The table lists degree of spin polarisation near the Fermi level, Fermi velocity, net spin moment per atom and density of states near the Fermi level for 9 crystals of space group P4mm, calculated at the LDA level with GPAW. The calculations use structures previously relaxed with PBE.

```
crystal,degree of spin polarisation (%),mean Fermi velocity (×10⁵ m/s),net moment per atom (μB),DOS within 0.2 eV of the Fermi level (states/eV per atom)
TiCoCuRu,48,2.1,0.2,1.163
TiAlCoIr,0,2.3,0.0,0.910
Mn2ZnPt,60,2.7,1.6,0.696
FeCo2Pd,60,3.2,1.6,0.903
ZnCoNiSn,0,3.6,0.1,0.667
CrAlInCu,14,3.6,0.6,0.556
MnAlInCu,2,4.0,0.6,0.436
AlInCoCu,5,4.3,0.1,0.511
MnZnAlCu,24,4.3,0.6,0.449
```

Where the density of states near the Fermi level is higher, the Fermi velocity is usually lower. The trend does not hold for AlInCoCu and MnAlInCu: with a higher density of states near the Fermi level (0.511 states/eV per atom against 0.436 states/eV per atom), AlInCoCu has a higher Fermi velocity (4.3 ×10⁵ m/s against 4.0 ×10⁵ m/s). TiAlCoIr and FeCo2Pd have nearly the same density of states near the Fermi level (0.910 states/eV per atom and 0.903 states/eV per atom) but clearly different Fermi velocities (2.3 ×10⁵ m/s and 3.2 ×10⁵ m/s).